For each of 15 phosphorus vacancies, the table gives the defect formation energy and maximum shift of a host atom as calculated with PET-OMat-S in UPET.

```
crystal     crystal structure                                                                  defect  defect formation energy (eV)  max. shift of a host atom (Å)
FeP2                     Pnnm                                             P vacancy, cell of 23 atoms                         3.304                            0.3
Cr2WP3                  P-6m2                              P vacancy (next to 6 Cr), cell of 23 atoms                         2.541                            0.1
TaWMo2P4                 Amm2                P vacancy (next to 3 Mo, 2 Ta and 1 W), cell of 23 atoms                         3.257                            0.1
Al2Ga3AsP4                 Cm                               P vacancy (site 3 of 4), cell of 29 atoms                         3.629                            0.4
Al2GaInP4                 R3m                     P vacancy (next to 1 Al and 3 In), cell of 31 atoms                         1.940                            0.3
Hf3Si3P8                   C2                               P vacancy (site 4 of 4), cell of 27 atoms                         0.979                            0.3
RuMoP                   P-62m                               P vacancy (9-fold site), cell of 26 atoms                         3.869                            0.3
GaP                      R-3m  P vacancy, +0.75% biaxial strain in the (0001) plane, cell of 27 atoms                         2.335                            0.4
NbPS                     Immm                                             P vacancy, cell of 29 atoms                         1.438                            0.3
Al4CdP4Se                 R3m                               P vacancy (site 3 of 4), cell of 39 atoms                         3.815                            0.2
AlGa2InP4                 R3m                     P vacancy (next to 3 Al and 1 Ga), cell of 31 atoms                         3.666                            0.3
Ga2PN                    P3m1                               P vacancy (site 1 of 2), cell of 31 atoms                         1.550                            0.4
GaIn2SbP2                P3m1                     P vacancy (next to 1 Ga and 3 In), cell of 23 atoms                         2.111                            0.3
Al3As2P                  P3m1                                             P vacancy, cell of 23 atoms                         3.870                            0.4
RuP2                     Pnnm                                             P vacancy, cell of 23 atoms                         3.216                            0.3
```

No trend linking defect formation energy to maximum shift of a host atom is evident in the data. The P vacancy in FeP2 and the P vacancy in TaWMo2P4 have almost the same defect formation energy (3.304 eV and 3.257 eV) but clearly different maximum shift of a host atom (0.3 Å and 0.1 Å). Each defect is neutral, and its energy counts the exchanged atoms against the pure elements.